### Computed maximum atomic spin moment and lattice parameter a across a set of crystals of space group P6_3/mmc that contain fluorine

For each of 12 crystals of space group P6_3/mmc that contain fluorine, the following table gives the maximum atomic spin moment and lattice parameter a as calculated with PBE+U in VASP.

\begin{tabular}{lrr}
\hline
crystal & max. spin moment of an atom (μB) & a (Å) \\
\hline
Rb3Mg2NiF9 & 1.85 & 5.93 \\
K3Mn2NiF9 & 4.65 & 5.97 \\
Rb3Mg2FeF9 & 3.79 & 6.02 \\
RbK2Fe3F9 & 3.80 & 6.09 \\
Rb3Mn2F9 & 3.95 & 6.14 \\
Cs3Mg2MnF9 & 4.69 & 6.21 \\
CsRb2Mn3F9 & 4.66 & 6.22 \\
Cs3Fe2CoF9 & 3.77 & 6.25 \\
Cs3ZnFe2F9 & 3.78 & 6.26 \\
CsRb2Co2F9 & 3.23 & 6.27 \\
CsRb2Mn2F9 & 3.96 & 6.27 \\
Cs2RbV2F9 & 1.89 & 6.34 \\
\hline
\end{tabular}

Across the table, the maximum atomic spin moment ranges from 1.85 μB for Rb3Mg2NiF9 to 4.69 μB for Cs3Mg2MnF9. No clear relation between the lattice parameter a and the maximum atomic spin moment is apparent in this table. The 5 crystals that contain manganese have a mean maximum atomic spin moment of 4.38 μB, compared with 3.16 μB for the rest.